**Calculated maximum zone-centre phonon frequency without LO shift, mean nearest-neighbour distance and density for crystals of the CsCl type**

Below are 9 crystals of the CsCl type. Their maximum zone-centre phonon frequency without LO shift, mean nearest-neighbour distance and density come from calculations with PET-OMat-S, run in UPET 0.3.1. Keep in mind that the mean atomic mass is fixed by the formula. It is not an outcome of the calculations.

```
crystal  mean atomic mass (u)  max. phonon at Γ, no LO shift (cm⁻¹)  mean nearest-neighbour distance (Å)  density (g/cm³)
BeCo                    33.97                                522.30                                 2.24            6.483
ZnCu                    64.46                                195.06                                 2.56            8.260
AlRh                    64.95                                272.40                                 2.60            7.984
TiIn                    81.34                                206.17                                 2.93            6.990
CeMg                    82.21                                216.61                                 3.31            4.878
ZnRh                    84.14                                216.23                                 2.62           10.119
OsSi                   109.16                                222.15                                 2.56           13.981
CsI                    129.91                                 45.49                                 4.05            4.223
BaHg                   168.96                                 63.33                                 3.66            7.447
```

The mean nearest-neighbour distance and the mean atomic mass tend to move together. A crystal with a larger mean nearest-neighbour distance usually has a higher mean atomic mass as well. Not every pair fits. Compare TiIn (mean nearest-neighbour distance 2.93 Å, mean atomic mass 81.34 u) with OsSi (mean nearest-neighbour distance 2.56 Å, mean atomic mass 109.16 u). The mean nearest-neighbour distance is larger for TiIn, and yet the mean atomic mass is lower. Of all the crystals here, CsI has the largest mean nearest-neighbour distance, with 4.05 Å. The smallest mean nearest-neighbour distance is found for BeCo, with 2.24 Å.